# Crystals of the NiAs type: minimum optical phonon frequency, lattice parameter c and mean nearest-neighbour distance

Listed here are 13 crystals of the NiAs type with their minimum optical phonon frequency, lattice parameter c and mean nearest-neighbour distance. The values come from calculations with PBE, run in GPAW.

\begin{tabular}{lrrr}
\hline
crystal & min. optical phonon at Γ (cm⁻¹) & c (Å) & mean nearest-neighbour distance (Å) \\
\hline
FeSe & 91.0 & 5.035 & 2.53 \\
TaP & 143.5 & 6.739 & 2.54 \\
TiSe & 166.4 & 6.821 & 2.61 \\
FeTe & 110.8 & 5.066 & 2.61 \\
PdSb & 80.0 & 5.693 & 2.78 \\
TiSb & 137.8 & 6.247 & 2.81 \\
PtPb & 67.3 & 5.549 & 2.83 \\
CdSe & 52.0 & 6.684 & 2.88 \\
GaSn & 84.2 & 6.035 & 2.94 \\
GaTe & 64.4 & 7.173 & 2.97 \\
SnSe & -68.8 & 7.494 & 3.05 \\
SnPb & 49.0 & 7.226 & 3.20 \\
PbTe & -25.9 & 7.949 & 3.30 \\
\hline
\end{tabular}

The mean nearest-neighbour distance and the minimum optical phonon frequency mostly move in opposite directions in this table. TiSe runs against this tendency: its mean nearest-neighbour distance of 2.61 Å is larger than that of FeSe (2.53 Å), yet its minimum optical phonon frequency, 166.4 cm⁻¹, is higher than the 91.0 cm⁻¹ of FeSe. PbTe shows the largest mean nearest-neighbour distance in the table (3.30 Å), while FeSe shows the smallest (2.53 Å). Negative entries in this table of phonon frequencies stand for imaginary frequencies, and an imaginary frequency means the structure is not stable as given.